The table below gives the net spin moment per atom, degree of spin polarisation near the Fermi level and density of states near the Fermi level for 7 crystals that contain lead. All numbers come from PBE calculations run in Quantum ESPRESSO 7.5. These calculations start from structures that had already been relaxed with PBEsol.

\begin{tabular}{lrrr}
\hline
crystal & net moment per atom (μB) & degree of spin polarisation (\%) & DOS within 0.2 eV of the Fermi level (states/eV per atom) \\
\hline
RuPbSeO3 (Amm2) & 0.2 & 25.1 & 0.566 \\
SrRu2PbO6 (Imm2) & 0.4 & 39.0 & 0.415 \\
MnPb (P2\_13) & 1.6 & 45.6 & 0.918 \\
Co3NiSiPb (P3m1) & 0.4 & 46.8 & 1.180 \\
HfRuPb2O6 (Fm-3m) & 0.2 & 92.8 & 0.281 \\
HfRuPb2O6 (I4mm) & 0.2 & 94.0 & 0.286 \\
HfRuPb2O6 (I4/m) & 0.2 & 95.8 & 0.289 \\
\hline
\end{tabular}

In most cases, a higher density of states near the Fermi level goes with a larger net spin moment per atom. One exception can be seen when RuPbSeO3 is compared with SrRu2PbO6. RuPbSeO3 has the higher density of states near the Fermi level, 0.566 states/eV per atom against 0.415 states/eV per atom. But its net spin moment per atom is smaller, 0.2 μB against 0.4 μB. Of all crystals in the table, Co3NiSiPb has the highest density of states near the Fermi level, at 1.180 states/eV per atom. HfRuPb2O6 (Fm-3m) has the lowest density of states near the Fermi level, at 0.281 states/eV per atom. A mean density of states near the Fermi level of 0.285 states/eV per atom is found for the 3 crystals that contain hafnium. The remaining crystals give a mean of 0.770 states/eV per atom.